Crystals that contain palladium: bulk modulus and minimum optical phonon frequency

The table lists the bulk modulus and minimum optical phonon frequency of 14 crystals that contain palladium. All values were calculated with SevenNet-0 in SevenNet.

```
crystal      structure  bulk modulus (GPa)  min. optical phonon at Γ (cm⁻¹)
TiPd3Si8         Pm-3m                  99                              -46
Pd3GePb2          R-3m                  87                              -35
Sc2PdPtBi2         R3m                  93                               43
PdTe         NiAs type                  97                               49
PdRu3SiGe3          Pm                 135                               53
Ni3Pd2Pt3         P4mm                 223                               56
Pd2SiGe         Pmn2_1                 130                               62
Ni3PdSiGe3          Pm                 139                               70
Co3PdSiGe           Pm                 175                               74
NiPdSiGe        Pmc2_1                 151                               75
InNiCuPd          Pmmm                 140                               78
Al2PdRu         P4/mmm                 174                               94
Ni4Pd             C2/m                 216                              101
NiPd3       Cu3Au type                 191                              123
```

- The bulk modulus was highest for Ni3Pd2Pt3 and lowest for Pd3GePb2, with values of 223 GPa and 87 GPa.
- Where the bulk modulus was higher, the minimum optical phonon frequency was mostly higher too.
- An example that did not follow was Ni3Pd2Pt3 against InNiCuPd. The bulk modulus was 223 GPa for Ni3Pd2Pt3 and 140 GPa for InNiCuPd, yet the minimum optical phonon frequency of Ni3Pd2Pt3 (56 cm⁻¹) was lower than that of InNiCuPd (78 cm⁻¹).

Where the phonon table showed a negative frequency, that frequency was in fact imaginary, and the structure was therefore not stable in this form.